For 8 crystals of space group R32, mean nearest-neighbour distance, maximum zone-centre phonon frequency without LO shift and density were computed with the unnamed code at the PBEsol level and are collected below.

```
crystal    mean nearest-neighbour distance (Å)  max. phonon at Γ, no LO shift (cm⁻¹)  density (g/cm³)
Ta3Al2W3                                  2.59                                 322.8            14.83
Al3S2                                     2.37                                 341.0             2.00
YTlO3                                     2.22                                 546.8             7.84
YInO3                                     2.18                                 578.5             6.15
Ba6Pd5O15                                 2.14                                 606.9             6.83
YGaO3                                     2.06                                 630.0             5.73
YAlO3                                     2.01                                 694.7             4.81
BaHfAl2O6                                 1.99                                 750.7             7.22
```

Sorting by maximum zone-centre phonon frequency without LO shift gives the exact reverse of the order by mean nearest-neighbour distance, with no exception. We find the lowest maximum zone-centre phonon frequency without LO shift for Ta3Al2W3, 322.8 cm⁻¹, and the highest for BaHfAl2O6, 750.7 cm⁻¹.